### Calculated mean nearest-neighbour distance and longitudinal speed of sound: crystals of three elements

The mean nearest-neighbour distance and longitudinal speed of sound in the following table are calculated values. They were obtained with SevenNet-l3i5 in SevenNet 0.13.0 for 12 crystals of three elements.

| crystal | structure | mean nearest-neighbour distance (Å) | longitudinal speed of sound (km/s) |
|---|---|---|---|
| Ti3VO8 | C2/m | 1.9543 | 8.96 |
| YAlO3 | R32 | 2.0257 | 7.43 |
| Co3Ni2Ru | P-3m1 | 2.4834 | 5.97 |
| Fe2CoNi2 | P4/m | 2.4657 | 5.86 |
| RuMoSi | half-Heusler | 2.5023 | 5.51 |
| Co3Ni2Ag | P-3m1 | 2.4866 | 5.40 |
| FeNiIr2 | P4/mmm | 2.5501 | 4.88 |
| Zr3Hf3O2 | P312 | 2.2553 | 4.57 |
| Si3Sn2C | P321 | 2.1001 | 4.55 |
| MgHfAs2 | I-42d | 2.6112 | 3.64 |
| ThZnSe3 | Cmcm | 2.7345 | 3.62 |
| Pb7Se2S5 | C2/m | 3.0106 | 3.30 |

The longitudinal speed of sound and the mean nearest-neighbour distance tend to move in opposite directions in this table, although not every pair of crystals follows the pattern. RuMoSi and Si3Sn2C go against this tendency. The longitudinal speed of sound is 5.51 km/s for RuMoSi and 4.55 km/s for Si3Sn2C, so it is higher for RuMoSi, but the mean nearest-neighbour distance of RuMoSi is larger: 2.5023 Å compared with 2.1001 Å.